We consider 9 selenium vacancies. For each of them, gap between filled and empty levels and defect formation energy were calculated with r2SCAN, using VASP.

```
crystal,crystal structure,defect,gap between filled and empty levels (eV),defect formation energy (eV)
MgIn4CdSe8,F-43m,"Se vacancy (next to 1 Cd and 3 In), cell of 27 atoms",0.000,3.06
Zn4CdTeSe4,R3m,"Se vacancy (site 1 of 4), cell of 29 atoms",0.103,3.35
K2Se3,Cmc2_1,"Se vacancy (5-fold site), cell of 29 atoms",0.803,-0.67
ZnCd5Se3S3,P3m1,"Se vacancy (site 2 of 3), cell of 47 atoms",1.267,2.88
Cd4SeS3,P3m1,"Se vacancy, cell of 31 atoms",1.467,2.91
TaCu3Se4,P-43m,"Se vacancy, cell of 31 atoms",1.518,4.05
ZnSe,R3m,"Se vacancy (site 2 of 4), cell of 31 atoms",1.589,3.98
Zn4TeSe2S,I-42m,"Se vacancy, cell of 31 atoms",2.025,3.78
Na2SeO4,Fddd,"Se vacancy, cell of 27 atoms",2.359,10.59
```

There is a general trend between the defect formation energy and the gap between filled and empty levels. It is not strict, but a higher defect formation energy mostly means a larger gap between filled and empty levels. An exception to the trend: the Se vacancy in MgIn4CdSe8 has a higher defect formation energy than the Se vacancy in K2Se3 (3.06 eV against -0.67 eV), but a smaller gap between filled and empty levels (0.000 eV against 0.803 eV). We now average the gap between filled and empty levels over two groups. For the 4 crystals that contain cadmium, the mean is 0.709 eV. For all others it is 1.659 eV.

We consider neutral defects only. Each energy assumes that atoms are exchanged with the pure elements.